## Data on effective hole mass, density, effective electron mass and minimum direct gap for crystals that contain tellurium

The table below holds the effective hole mass, density, effective electron mass and minimum direct gap of 8 crystals that contain tellurium, obtained from PBE calculations performed in SIESTA.

| crystal | hole mass (mₑ) | density (g/cm³) | electron mass (mₑ) | minimum direct gap (eV) |
|---|---|---|---|---|
| Zn2TeSe (P3m1) | 0.236 | 5.303 | 0.099 | 0.7 |
| Na2YTe2F (Cmmm) | 0.679 | 3.903 | 0.334 | 1.3 |
| TaCu3Te4 (P-43m) | 0.456 | 6.800 | 0.885 | 1.6 |
| Zn3Te2Se (P6_3mc) | 0.236 | 5.358 | 0.102 | 0.8 |
| Zn3Cd5Te8 (Cm) | 0.166 | 5.371 | 0.059 | 0.7 |
| Li5GaTeN2 (P4/mmm) | 0.660 | 2.938 | 0.203 | 0.7 |
| Mg6Te5Se (P-3m1) | 0.333 | 4.565 | 0.208 | 1.0 |
| Li2YTe2F (Cmmm) | 0.482 | 3.825 | 0.315 | 1.0 |

At the extremes of density lie TaCu3Te4, with 6.800 g/cm³, and Li5GaTeN2, with 2.938 g/cm³. In most cases, the effective hole mass is smaller where the density is higher. TaCu3Te4 departs from this trend: its density of 6.800 g/cm³ exceeds the 5.303 g/cm³ of Zn2TeSe, yet its effective hole mass of 0.456 mₑ is larger than the 0.236 mₑ of Zn2TeSe.